Calculated minimum optical phonon frequency, maximum zone-centre phonon frequency without LO shift and mean nearest-neighbour distance of crystals of four elements

Calculations with MACE-MPA-0+D3(BJ) in MACE gave minimum optical phonon frequency, maximum zone-centre phonon frequency without LO shift and mean nearest-neighbour distance for 18 crystals of four elements. The results are listed below.

```
crystal             min. optical phonon at Γ (cm⁻¹)  max. phonon at Γ, no LO shift (cm⁻¹)  mean nearest-neighbour distance (Å)
YAgH4O4 (P2/m)                                -96.3                                3728.8                               1.2530
Ga5In3TeSe7 (Cm)                               20.0                                 283.3                               2.5207
ZrHfTi2S8 (Pmm2)                              -68.9                                 367.9                               2.4106
ScAl2InN4 (P3m1)                               48.4                                 762.6                               1.9675
Ba2CaTi3O9 (Amm2)                             -74.3                                 811.0                               2.0535
MgTaNbO6 (P4_2nm)                             -44.9                                 861.3                               2.0044
TiSn2Se3S3 (P3m1)                              22.1                                 336.9                               2.5706
Na2ZnSnO4 (C222_1)                             54.1                                 646.4                               2.0375
SiGeSn2O8 (I-4)                                99.9                                 838.7                               1.7910
Al2GaInSb4 (Pmm2)                              44.2                                 296.6                               2.6740
LaScSi2O7 (C2)                                 79.9                                 948.5                               1.7408
Ba3ZrSn2O9 (Cmmm)                              77.8                                 708.2                               2.2475
SrCaSn2O6 (Amm2)                              -92.3                                 763.6                               2.1328
Zr2HfSiO8 (P-4m2)                            -248.1                                 717.0                               1.9833
Ga6SbAsP4 (Cm)                                 67.8                                 370.1                               2.3877
Cu6Hg3As4S12 (R3)                              35.1                                 355.1                               2.3068
ScBiTe2S (R3m)                                 41.8                                 227.3                               2.8425
Si2Ge3SnN8 (Pm)                                87.8                                 939.7                               1.7984
```

ScBiTe2S has the largest mean nearest-neighbour distance in the table, 2.8425 Å. The smallest mean nearest-neighbour distance belongs to YAgH4O4, with 1.2530 Å. A higher maximum zone-centre phonon frequency without LO shift mostly goes with a smaller mean nearest-neighbour distance. Compare Ba2CaTi3O9 and Zr2HfSiO8. For Ba2CaTi3O9, the maximum zone-centre phonon frequency without LO shift is 811.0 cm⁻¹, for Zr2HfSiO8 it is 717.0 cm⁻¹. So the maximum zone-centre phonon frequency without LO shift of Ba2CaTi3O9 is higher. But the mean nearest-neighbour distance of Ba2CaTi3O9, 2.0535 Å, is larger than that of Zr2HfSiO8, 1.9833 Å. Negative entries in the phonon table are imaginary frequencies. They mean the structure cannot remain stable in the form used here.